## Table of mean nearest-neighbour distance and band gap for crystals that contain tellurium

HSE06 calculations in VASP gave the mean nearest-neighbour distance and band gap listed here for 11 crystals that contain tellurium.

```
crystal               mean nearest-neighbour distance (Å)  band gap (eV)
PbTe (zinc blende)                                  3.155           0.98
Al2TeS (P4/mmm)                                     2.761           0.00
Bi3As5Te6 (Pm)                                      2.758           0.00
AlCdAgHgTe4 (I-4)                                   2.707           1.36
In3AuP2Te2 (P-4m2)                                  2.635           0.17
Zn2AlCuTe4 (I-42m)                                  2.628           2.12
Mg5TeSe2S2 (Cm)                                     2.601           2.55
GeTe2 (P4_12_12)                                    2.579           1.09
Ga6Cu2AsP3Te4 (Fmm2)                                2.462           1.13
Ga2TeS2 (I4_1md)                                    2.350           3.08
Al3GaTe2S4 (Cm)                                     2.337           2.91
```

Compare In3AuP2Te2 and Zn2AlCuTe4: nearly equal mean nearest-neighbour distance (2.635 Å, 2.628 Å), clearly different band gap (0.17 eV, 2.12 eV). In most cases, a crystal with a larger mean nearest-neighbour distance has a smaller band gap. Compare PbTe and Bi3As5Te6: the mean nearest-neighbour distance of PbTe is larger (3.155 Å against 2.758 Å), but its band gap is larger (0.98 eV against 0.00 eV). Of the crystals, 3 contain gallium. Their mean band gap is 2.37 eV, against 1.03 eV for the others.